**Volume per atom, density and band gap of crystals that contain nitrogen**

For 10 crystals that contain nitrogen, the table gives the volume per atom, density and band gap as obtained from vdW-DF3-opt1 calculations carried out with Quantum ESPRESSO 7.5. Unlike the other columns, the mean atomic mass needs no calculation. It is fixed by the formula alone.

\begin{tabular}{lrrrr}
\hline
crystal & mean atomic mass (u) & volume per atom (Å³) & density (g/cm³) & band gap (eV) \\
\hline
GaInAsN (Pmc2\_1) & 68 & 18.7 & 6.1 & 0.000 \\
InN (wurtzite) & 64 & 15.6 & 6.9 & 0.000 \\
AlGa3Bi3N (Pmm2) & 110 & 25.1 & 7.2 & 0.000 \\
MgScNO (P4/mmm) & 25 & 10.5 & 3.9 & 0.826 \\
Ag2AsPN4 (I-4) & 47 & 11.8 & 6.6 & 1.154 \\
H5C5N3O (P-1) & 9 & 9.0 & 1.6 & 2.051 \\
MgZrN2 (P3m1) & 36 & 12.6 & 4.7 & 2.210 \\
Mg2AsN3 (Cmc2\_1) & 28 & 12.2 & 3.8 & 2.519 \\
BN (Fmm2) & 12 & 8.9 & 2.3 & 3.354 \\
BN (P6\_3/mmc) & 12 & 8.8 & 2.3 & 4.160 \\
\hline
\end{tabular}

As a rule, though not always, a crystal with a larger volume per atom also has a higher mean atomic mass. H5C5N3O and BN (P6_3/mmc) go against this trend. H5C5N3O has the larger volume per atom of the two (9.0 Å³ against 8.8 Å³), yet its mean atomic mass, 9 u, is lower than that of BN (P6_3/mmc), 12 u. The volume per atom ranges from 8.8 Å³ for BN (P6_3/mmc) to 25.1 Å³ for AlGa3Bi3N.

Whether each of these crystals can be made is a question these calculations do not answer, and some of them exist only on paper.